# Crystals that contain phosphorus: densities of states near the Fermi level

I calculated the densities of states near the Fermi level of 13 crystals that contain phosphorus with SCAN in VASP, and the table below lists the results. I used structures relaxed beforehand with PBEsol. The mean atomic mass is fixed by the formula, so it is not part of the calculated results.

\begin{tabular}{lrrr}
\hline
crystal & structure & mean atomic mass (u) & DOS within 0.2 eV of the Fermi level (states/eV per atom) \\
\hline
In2SbP & R3m & 95.6 & 0.034 \\
In4Sb3P & P3m1 & 106.9 & 0.043 \\
AlGa3PN3 & P3m1 & 38.6 & 0.054 \\
AlGa3P2N2 & Cm & 40.8 & 0.065 \\
In2PN & R3m & 68.7 & 0.102 \\
Ta3Nb2P5 & Cm & 88.4 & 0.148 \\
SrAg4BiP & R3m & 108.4 & 0.177 \\
CsKCa2P2 & Pmmm & 52.4 & 0.276 \\
Al4P2TeSe & Fmm2 & 47.1 & 0.306 \\
AlIn3P4 & Pmmm & 61.9 & 0.309 \\
Al3InP4 & Pm-3m & 40.0 & 0.410 \\
Pb5P & R32 & 177.8 & 0.503 \\
WP & wurtzite & 107.4 & 0.639 \\
\hline
\end{tabular}

The density of states near the Fermi level does not follow the mean atomic mass in any obvious way here. SrAg4BiP and WP have nearly the same mean atomic mass (108.4 u and 107.4 u), but clearly different densities of states near the Fermi level (0.177 states/eV per atom and 0.639 states/eV per atom).